The table below lists the density and effective electron mass of 16 crystals that contain sulfur, all calculated with r2SCAN in VASP.

| crystal | structure | density (g/cm³) | electron mass (mₑ) |
|---|---|---|---|
| Zn4Hg2SeS5 | P3m1 | 5.7 | 0.101 |
| Zn2Cd2TeSe2S | Pmm2 | 5.3 | 0.117 |
| Zn5HgTe3S3 | P3m1 | 5.6 | 0.132 |
| Sn2Pb3Se4S | Cm | 7.1 | 0.138 |
| Ag2HgSiTe3S | Cm | 6.1 | 0.139 |
| Cd2Ag4GeSnS8 | Pm | 4.8 | 0.151 |
| MgCd2Se2S | P2_1 | 4.5 | 0.173 |
| AlCuSeS | Cc | 4.2 | 0.196 |
| Cd5PbSe4S2 | Cm | 5.5 | 0.221 |
| SnS | Cmcm | 5.1 | 0.240 |
| Ba2SrSO6 | Fm-3m | 5.9 | 0.509 |
| LaNbS4 | C2/c | 4.2 | 0.527 |
| Al3InS6 | Cm | 3.2 | 0.556 |
| Mg3Zn2Hg3S8 | C2/m | 5.3 | 0.572 |
| GeSeS | I2_12_12_1 | 3.9 | 0.688 |
| Be4CdS5 | R3m | 3.1 | 0.708 |

Of all the crystals listed, Be4CdS5 has the largest effective electron mass (0.708 mₑ) and Zn4Hg2SeS5 the smallest (0.101 mₑ). There is an inverse tendency here: a higher density usually comes with a smaller effective electron mass. Ba2SrSO6 does not fit this tendency: its density is higher than that of Cd2Ag4GeSnS8 (5.9 g/cm³ against 4.8 g/cm³), yet its effective electron mass is larger (0.509 mₑ against 0.151 mₑ). The 3 crystals that contain tellurium have a mean effective electron mass of 0.129 mₑ, the others one of 0.368 mₑ.